Listed: density and lattice parameter a of 11 crystals of space group P-4m2 that contain arsenic, computed with PBE+D3(BJ) in CP2K. No calculation was needed for the mean atomic mass, which follows directly from the formula.

```
crystal,density (g/cm³),a (Å),mean atomic mass (u)
In2SbAs,5.5,4.49,107
In4As3P,5.3,4.30,89
Ga2SbAs,5.3,4.19,84
Al2SbAs,4.0,4.18,63
GaInAs2,5.4,4.18,84
AlGa2InAs4,4.9,4.10,73
Ga2AsP,4.7,3.94,61
Al2AsP,3.1,3.93,40
AlBAs2,4.3,3.65,47
B2BiAs,7.5,3.61,76
B2SbAs,5.8,3.53,55
```

In2SbAs has the largest lattice parameter a in the table, at 4.49 Å. B2SbAs has the smallest, at 3.53 Å. A larger lattice parameter a mostly goes with a higher mean atomic mass here. Compare Ga2AsP (lattice parameter a 3.94 Å, mean atomic mass 61 u) with B2BiAs (lattice parameter a 3.61 Å, mean atomic mass 76 u). Ga2AsP has the larger lattice parameter a, yet the lower mean atomic mass. Another exception is given by Al2AsP and B2SbAs. The lattice parameter a of Al2AsP is larger, at 3.93 Å against 3.53 Å, but its mean atomic mass of 40 u is lower than that of B2SbAs, which is 55 u.